For 11 point defects in crystals that contain silicon, the table gives the distance to the site's neighbours and change in volume per atom calculated with PET-OMat-S in UPET.

```
crystal      crystal structure                      defect  mean distance to neighbours (Å)  change in volume (%)
Si                        Cmcm  Pb-doped, cell of 60 atoms                             2.61                  1.49
CuAgHgSiSe4                I-4  Cd-doped, cell of 32 atoms                             2.72                 -0.18
Si7SnC8                    R3m                     4.17% N                             2.02                 -0.64
TaSiC2                    P3m1   P-doped, cell of 36 atoms                             2.37                  2.14
Mo5SiB2                 I4/mcm                       5% Cr                             2.34                 -1.10
WSi2                    I4/mmm  Ca-doped, cell of 27 atoms                             2.74                  3.15
W2Mo3Si3                  Ibam                    16.7% Bi                             2.74                  6.74
Co3PtSi4                    R3                    12.5% Ni                             2.60                  0.31
WSiC2                      R3m                    14.3% Fe                             1.99                 -1.67
Si2GeSn                   P3m1   P-doped, cell of 36 atoms                             2.51                 -0.59
HfCoSi            half-Heusler  Ta-doped, cell of 24 atoms                             2.44                 -1.12
```

The largest change in volume per atom in the table belongs to W2Mo3Si3 with 16.7% Bi (6.74 %), the smallest to WSiC2 with 14.3% Fe (-1.67 %). Where the change in volume per atom is larger, the distance to the site's neighbours tends to be larger too.

Against the tendency, P-doped TaSiC2 has a larger change in volume per atom than Cd-doped CuAgHgSiSe4 (2.14 % against -0.18 %) and still a distance to the site's neighbours that is smaller, 2.37 Å against 2.72 Å. Of the crystals in the table, 3 contain tungsten. Their mean change in volume per atom is 2.74 %, while the remaining ones average 0.04 %.